Summary of lattice parameter a and effective hole mass in crystals with the half-Heusler structure

Using Quantum ESPRESSO with LDA, we computed the lattice parameter a and effective hole mass of 15 crystals with the half-Heusler structure. The table summarizes the results.

```
crystal  a (Å)  hole mass (mₑ)
CaHF     5.303           2.200
TiNiSi   5.471           1.172
NbCoSi   5.533           0.523
TiNiGe   5.539           0.877
SrHF     5.676           6.305
ScNiAs   5.702           0.320
LiZnAs   5.801           0.122
TaCoSn   5.840           1.190
HfNiSn   5.994           0.543
HfPtGe   6.068           0.323
LiMgAs   6.078           0.281
HfPdSn   6.239           0.499
HfPtSn   6.269           0.398
YPtSb    6.476           0.110
LaPtSb   6.715           0.076
```

The largest lattice parameter a in the table belongs to LaPtSb (6.715 Å), the smallest to CaHF (5.303 Å). Crystals with a larger lattice parameter a tend to have a smaller effective hole mass. Despite a lattice parameter a of 6.239 Å, larger than the 5.801 Å of LiZnAs, HfPdSn has an effective hole mass of 0.499 mₑ, which is larger than the 0.122 mₑ of LiZnAs. SrHF and ScNiAs have nearly the same lattice parameter a (5.676 Å and 5.702 Å) but clearly different effective hole masses (6.305 mₑ and 0.320 mₑ). For the 4 crystals that contain platinum, the mean lattice parameter a is 6.382 Å, compared with 5.743 Å for all other entries.